### Calculated lattice parameter a and density of crystals of space group Pm-3n

The following table holds calculated values of the lattice parameter a and density for 10 crystals of space group Pm-3n. The calculations were done with PET-OMat-S in UPET. No calculation was needed for the mean atomic mass, since it follows from the formula.

| crystal | a (Å) | density (g/cm³) | mean atomic mass (u) |
|---|---|---|---|
| V3Pt | 4.8111 | 10.376 | 86.98 |
| Nb3Bi | 5.3968 | 10.305 | 121.92 |
| Nb3Sb | 5.3190 | 8.838 | 100.12 |
| Nb3Sn | 5.3298 | 8.718 | 99.36 |
| Nb3As | 5.1742 | 8.479 | 88.41 |
| Nb3Ga | 5.1922 | 8.267 | 87.11 |
| Nb3Si | 5.1272 | 7.560 | 76.70 |
| MgNb3 | 5.3084 | 6.728 | 75.76 |
| VGa3 | 5.0548 | 6.689 | 65.03 |
| Ti3Ag | 5.1379 | 6.157 | 62.87 |

Where the lattice parameter a is larger, the mean atomic mass is mostly higher too. Against this tendency, Ti3Ag has a larger lattice parameter a than V3Pt (5.1379 Å against 4.8111 Å) and still a lower mean atomic mass (62.87 u against 86.98 u).